Listed here are the ionisation energy and minimum direct gap of 17 films with (100) faces. Each value was computed with PBEsol in GPAW 26.7.0.

| crystal | crystal structure | film | ionisation energy (eV) | minimum direct gap (eV) |
|---|---|---|---|---|
| KGaF4(100) | I-4m2 | 3.7 Å | 7.88 | 4.54 |
| CsHF2(100) | – | 9 Å, F at the surface | 7.46 | 6.36 |
| ZrO2(100) | P2_1/c | 15.2 Å | 7.29 | 3.41 |
| NbNO(100) | I4_1md | 3.9 Å | 6.84 | 1.96 |
| ZrHfO4(100) | I-4m2 | 8.0 Å | 6.77 | 4.25 |
| ZnCd2SeS2(100) | Imm2 | 4.1 Å | 5.89 | 2.16 |
| TeSe5(100) | C2 | 5.3 Å | 5.81 | 0.84 |
| ZnTl2GeSe4(100) | I-42m | 7.9 Å | 5.62 | 0.93 |
| TlS(100) | I4/mcm | 11.5 Å | 5.53 | 0.95 |
| KLiZnS2(100) | I-4m2 | 7.8 Å | 5.41 | 2.60 |
| MgSiN2(100) | Pna2_1 | 7.9 Å | 4.86 | 2.31 |
| AlGaAg2As2I2(100) | C2 | 6.1 Å | 4.83 | 1.43 |
| Sc2GeTe4(100) | I-4m2 | 14.6 Å | 4.76 | 0.61 |
| In2BSb3(100) | Imm2 | 8.4 Å | 4.52 | 0.19 |
| AlGa4Bi5(100) | Imm2 | 4.5 Å | 4.49 | 1.03 |
| Pb2TeSe(100) | C2/m | 14.5 Å | 4.13 | 0.47 |
| K2HgO2(100) | I4/mmm | 7.8 Å | 2.85 | 1.40 |

Where the minimum direct gap is larger, the ionisation energy is mostly higher as well. One exception is AlGaAg2As2I2(100) against TeSe5(100). AlGaAg2As2I2(100) has the larger minimum direct gap (1.43 eV against 0.84 eV), but its ionisation energy is lower: 4.83 eV against 5.81 eV. At 7.88 eV, the ionisation energy of KGaF4(100) is the highest here. The ionisation energy of K2HgO2(100), 2.85 eV, is the lowest.